**Crystals of space group I4mm: mean nearest-neighbour distance and formation energy**

Listed below are 13 crystals of space group I4mm with their mean nearest-neighbour distance and formation energy. The values were calculated in VASP 6.6.1 at the rev-vdW-DF2 level. The mean atomic mass in the table was not a result of the calculations but followed from the formula.

| crystal | mean atomic mass (u) | mean nearest-neighbour distance (Å) | formation energy (eV/atom) |
|---|---|---|---|
| InCuBi | 129.12 | 2.9062 | 0.16 |
| InCuSn | 99.03 | 2.8628 | 0.10 |
| InCuSb | 100.04 | 2.8596 | 0.15 |
| InAuSi | 113.29 | 2.8268 | 0.19 |
| LaAl3Hg | 84.09 | 2.7600 | -0.43 |
| La4SnPb3O4 | 113.33 | 2.6562 | -2.29 |
| La4Sn3PbO4 | 98.58 | 2.6363 | -2.33 |
| Hg2ICl | 140.88 | 2.5997 | -0.52 |
| ZnCuSn6O8 | 60.57 | 2.1412 | -1.28 |
| MgPb3O4 | 88.74 | 2.1352 | -1.52 |
| CdGe2SnO4 | 55.05 | 2.0952 | -1.20 |
| ZnGe2SnO4 | 49.17 | 2.0711 | -1.31 |
| MgGe2SnO4 | 44.03 | 2.0583 | -1.61 |

The calculated formation energy was highest for InAuSi (0.19 eV/atom) and lowest for La4Sn3PbO4 (-2.33 eV/atom). The formation energy tended to follow the mean nearest-neighbour distance. Crystals whose mean nearest-neighbour distance was larger generally showed a higher formation energy. La4SnPb3O4 and CdGe2SnO4 went against this. With a mean nearest-neighbour distance of 2.6562 Å, La4SnPb3O4 exceeded CdGe2SnO4, at 2.0952 Å, yet the formation energy of La4SnPb3O4 was -2.29 eV/atom and thus lower than the -1.20 eV/atom of CdGe2SnO4. Splitting the table into the 7 crystals that contain oxygen and the rest gave mean formation energies of -1.65 eV/atom and -0.06 eV/atom.